## Crystals of space group P1 and their band gaps

This table holds calculated values for 14 crystals of space group P1. It gives their band gaps. PBE in VASP 6.6.1 was used. The column for mean atomic mass follows directly from each formula.

```
crystal        band gap (eV)  mean atomic mass (u)
Zr2HfGeO8               3.98                    47
TaAlO4                  3.59                    45
NbVZnCdO7               2.84                    39
KLi2AuO2                2.27                    47
Si2GeSn3S12             1.57                    48
Mg3ZnGe2Sn2N8           1.35                    40
Al2CuAgSe2S2            1.21                    56
MgZnGeSnN4              1.19                    42
Pb4TeS3                 0.59                   132
SiGe                    0.00                    50
SiSn6Pb5                0.00                   148
AlGa2In3Sb6             0.00                   103
Sc2Nb2AgAu              0.00                    97
ZrHfNbNiSi4             0.00                    67
```

Among the crystals, 4 contain oxygen. On average, their band gap is 3.17 eV. The remaining crystals average 0.59 eV. Crystals with a higher mean atomic mass mostly have a smaller band gap. The tendency does not hold for Zr2HfGeO8 and Mg3ZnGe2Sn2N8. The mean atomic mass of Zr2HfGeO8 is higher (47 u, against 40 u for Mg3ZnGe2Sn2N8). Its band gap is larger (3.98 eV, against 1.35 eV).

Band gaps from PBE are usually smaller than measured ones.